**Crystals of the Cu3Au type: Fermi velocity, lattice parameter a and density**

Below are Fermi velocity, lattice parameter a and density for 6 crystals of the Cu3Au type, as obtained from calculations with RPBE in SIESTA. Mean atomic mass is given for reference and is fixed by the formula of each crystal.

```
crystal  mean Fermi velocity (×10⁵ m/s)  a (Å)  density (g/cm³)  mean atomic mass (u)
PdPt3                               3.0  3.981           18.208                172.91
NbIr3                               5.9  3.934           18.262                167.39
NbRh3                               4.9  3.916           11.107                100.41
NbRu3                               4.7  3.916           10.953                 99.03
NbCo3                               2.4  3.666            9.087                 67.43
NbNi3                               1.5  3.713            8.726                 67.25
```

Crystals with a higher Fermi velocity tend to have a higher density as well. NbRh3 and PdPt3 do not follow this tendency. NbRh3 has the higher Fermi velocity (4.9 ×10⁵ m/s against 3.0 ×10⁵ m/s), but its density is lower (11.107 g/cm³ against 18.208 g/cm³). Going down the group in NbCo3 2.4 ×10⁵ m/s, NbRh3 4.9 ×10⁵ m/s, NbIr3 5.9 ×10⁵ m/s, the Fermi velocity becomes larger each time. The Fermi velocity ranges from 1.5 ×10⁵ m/s for NbNi3 to 5.9 ×10⁵ m/s for NbIr3.